### Calculated longitudinal speed of sound, elastic constant C44, shear modulus and volume per atom of crystals of space group P-3m1

Listed are 14 crystals of space group P-3m1 with their longitudinal speed of sound, elastic constant C44, shear modulus and volume per atom, as calculated with PBEsol in the unnamed code.

\begin{tabular}{lrrrr}
\hline
crystal & longitudinal speed of sound (km/s) & C44 (GPa) & shear modulus (GPa) & volume per atom (Å³) \\
\hline
In3Rh2 & 4.49 & 39 & 47.7 & 18.9 \\
SrCaCu2P2 & 5.65 & 46 & 52.7 & 18.9 \\
LuGa2InO6 & 6.22 & 100 & 77.6 & 11.7 \\
HfTaC2 & 6.14 & 124 & 170.0 & 12.2 \\
ZnNiPb2 & 3.14 & 36 & 28.0 & 20.7 \\
Cd2SnS3 & 4.49 & 36 & 30.9 & 21.0 \\
In3Ir2 & 4.20 & 49 & 54.2 & 19.2 \\
HfTi2CN2 & 7.80 & 205 & 187.1 & 10.3 \\
Ta2VC3 & 7.17 & 253 & 218.8 & 10.3 \\
Ag2AuSn & 3.33 & 29 & 22.5 & 18.8 \\
Zr2RuN3 & 7.92 & 191 & 169.4 & 10.9 \\
Hf2CN4 & 5.15 & 16 & 32.6 & 12.1 \\
Ba2SrF6 & 4.56 & 29 & 27.2 & 18.2 \\
Fe2N3 & 8.20 & 114 & 137.8 & 8.0 \\
\hline
\end{tabular}

A larger volume per atom tends to go with a lower longitudinal speed of sound. The tendency does not hold for Cd2SnS3 and Ag2AuSn: the volume per atom of Cd2SnS3 is larger (21.0 Å³ against 18.8 Å³), while its longitudinal speed of sound is higher (4.49 km/s against 3.33 km/s).

The volume per atom of SrCaCu2P2 (18.9 Å³) is close to that of Ag2AuSn (18.8 Å³), while the longitudinal speed of sound is 5.65 km/s and 3.33 km/s respectively. For the 4 crystals that contain nitrogen, the mean volume per atom is 10.3 Å³, against 17.0 Å³ for the others.